## Point defects in crystals that contain mercury and their density of states near the Fermi level and substitution energy

The table lists the density of states near the Fermi level and substitution energy of 6 point defects in crystals that contain mercury. All values were calculated with PBEsol in VASP.

```
crystal  crystal structure                                                                defect  DOS within 0.4 eV of the Fermi level (states/eV per atom)  substitution energy (eV)
HgPt3           Cu3Au type                                            Zn-doped, cell of 32 atoms                                                      0.857                    −1.329
Hg2TeS                 R3m                                             I-doped, cell of 28 atoms                                                      0.099                    −0.419
LiHg3             P6_3/mmc  Mg-doped, +1.2% biaxial strain in the (0001) plane, cell of 24 atoms                                                      0.282                     0.288
CaHg             CsCl type                                            Al-doped, cell of 32 atoms                                                      0.592                     0.898
Mg2Hg                 Pnma                                            Al-doped, cell of 24 atoms                                                      0.346                     1.001
ZrHg3           Cu3Au type                                            Sn-doped, cell of 32 atoms                                                      0.643                     1.075
```

The substitution energy ranges from −1.329 eV for Zn-doped HgPt3 to 1.075 eV for Sn-doped ZrHg3. The density of states near the Fermi level and the substitution energy appear unrelated in this table.

Only neutral defects are considered. The energies are for atoms exchanged with the pure elements.